We report the band gaps of 9 crystals of three elements, calculated at the LDA level with CP2K. The crystal structures had previously been relaxed with r2SCAN. Unlike the other columns, the mean atomic mass is determined by the formula and not by calculation.

```
crystal	band gap (eV)	mean atomic mass (u)
TiCoF6 (Fm-3m)	0.0	27.6
MgCo2O4 (Pmmn)	0.5	29.5
Si3GeC2 (Cc)	0.2	30.2
Al3GaP4 (Cc)	1.5	34.3
Zn5Se2S3 (I-4m2)	1.4	58.1
VNi4Mo (Pmmm)	0.0	63.6
In6Br5Cl (C2/m)	0.9	93.7
In7Sb3As4 (R3m)	0.0	104.9
Hg5Te2Se3 (R3m)	0.0	149.5
```

The mean atomic mass and the band gap do not appear to be related in any systematic way here.